### Computed change in volume per atom and distance to the site's neighbours for a set of point defects in crystals that contain phosphorus

The 12 point defects in crystals that contain phosphorus considered here were each calculated with r2SCAN, using the unnamed code, and their change in volume per atom and distance to the site's neighbours are collected in the table.

\begin{tabular}{lrrrr}
\hline
crystal & crystal structure & defect & change in volume (\%) & mean distance to neighbours (Å) \\
\hline
AlGa4InP6 & R3 & Pb-doped, cell of 24 atoms & 3.7 & 2.6726 \\
Al4SbAs2P & P-42m & Te-doped, cell of 32 atoms & 2.1 & 2.7258 \\
CdP2 & Pna2\_1 & Tl-doped, cell of 24 atoms & 2.0 & 2.7513 \\
Lu4Sb3P & Pm-3m & Ca-doped, cell of 32 atoms & 0.9 & 3.0302 \\
Al4CdP4Se & R3m & Sb-doped, cell of 40 atoms & 0.9 & 2.6926 \\
Al2AsP & P3m1 & Ga-doped, cell of 48 atoms & 0.0 & 2.4202 \\
GaP & zinc blende & Pt-doped, cell of 54 atoms & -0.2 & 2.3226 \\
Al3In5As4P4 & Cm & Cd-doped, cell of 32 atoms & -0.3 & 2.5909 \\
Ga2In2As3P & R3m & Hg-doped, cell of 32 atoms & -0.4 & 2.5792 \\
AlGaPN & Pmn2\_1 & 12.5\% Mn & -0.7 & 2.0025 \\
AlGa2In3P6 & Cm & C-doped, cell of 36 atoms & -2.6 & 2.1566 \\
ZrP2S6 & P4\_2/m & C-doped, cell of 36 atoms & -3.2 & 1.8289 \\
\hline
\end{tabular}

Pb-doped AlGa4InP6 shows the largest change in volume per atom in the set, 3.7 %, while the smallest change in volume per atom, -3.2 %, is found for C-doped ZrP2S6. For most pairs of crystals in the table, the one with the larger change in volume per atom also has the larger distance to the site's neighbours. An exception is Pb-doped AlGa4InP6. Its change in volume per atom (3.7 %) is larger than that of Ca-doped Lu4Sb3P (0.9 %), yet its distance to the site's neighbours, 2.6726 Å, is smaller than the 3.0302 Å of Ca-doped Lu4Sb3P.